Table of bulk modulus, density and formation energy: crystals of four elements

This table holds bulk modulus, density and formation energy of 15 crystals of four elements, all worked out by calculation in the unnamed code with r2SCAN. Not all of these crystals need be possible to make. Some of them exist only on paper, and calculations like these cannot tell which.

```
crystal     structure  bulk modulus (GPa)  density (g/cm³)  formation energy (eV/atom)
KNaTa2O6       P4/mmm                 211             6.92                       -2.90
HfTiPC         P4/mmm                 176             7.81                       -0.80
Ta3Mo3C4N2         P2                 347            11.73                       -0.57
MnAlNiRh         Pmmm                 179             7.82                       -0.66
AlIn3P3N         P3m1                  82             4.57                       -0.27
Ca2MgTeO6       Fm-3m                 143             4.62                       -2.46
YAlInN3          P3m1                 195             6.37                       -0.92
Zn4TeSe2S       I-42m                  64             5.18                       -0.79
Zr2HfTiN4       I-4m2                 271             8.48                       -1.89
GdYSc2O6       Pmn2_1                 178             5.79                       -3.84
CsLiWO4         F-43m                  37             4.28                       -2.42
Zr2TaC2N        P-3m1                 274             9.23                       -1.31
ZrHfCO         P4/mmm                 238            10.07                       -1.81
AlGaTeO6      P-42_1m                 221             5.92                       -2.02
Cs2PtI2Cl2       Cmmm                  10             4.46                       -1.43
```

The bulk modulus ranges from 10 GPa for Cs2PtI2Cl2 to 347 GPa for Ta3Mo3C4N2. On the whole, the density is higher where the bulk modulus is higher. AlGaTeO6 and HfTiPC are an exception. The bulk modulus of AlGaTeO6, 221 GPa, exceeds that of HfTiPC, 176 GPa, yet the density of AlGaTeO6 is lower: 5.92 g/cm³ against 7.81 g/cm³. Among the crystals, the 3 that contain tantalum average 277 GPa in bulk modulus. The others average 150 GPa.